### Values of mean nearest-neighbour distance and surface energy calculated for films with (100) faces that contain tungsten

We calculated the mean nearest-neighbour distance and surface energy of 8 films with (100) faces that contain tungsten with MACE-MPA-0 in MACE and list the results below.

```
crystal         crystal structure    film  mean nearest-neighbour distance (Å)  surface energy (J/m²)
VWN2(100)                    Imm2   5.7 Å                               1.9915                  1.920
NbW(100)                     Cmmm  11.2 Å                               2.7454                  2.983
W2MoSi6(100)                 C2/m   5.9 Å                               2.4499                  2.283
WMoN2(100)                   Imm2   8.6 Å                               2.0944                  2.149
CoW2B2(100)                  Immm   9.5 Å                               2.0830                  4.024
TaWSi2Ge2(100)               C2/m  16.4 Å                               2.6334                  1.521
NiPtW(100)                   Imm2   6.8 Å                               2.5785                  2.624
TaW(100)                     C2/m  16.0 Å                               2.7505                  3.338
```

- No crystal in the table exceeds CoW2B2(100) in surface energy, at 4.024 J/m², and none falls below TaWSi2Ge2(100), at 1.521 J/m².
- Across the table, the surface energy varies without evident dependence on the mean nearest-neighbour distance.
- WMoN2(100) and CoW2B2(100) have nearly the same mean nearest-neighbour distance, 2.0944 Å and 2.0830 Å, but clearly different values of surface energy, 2.149 J/m² and 4.024 J/m².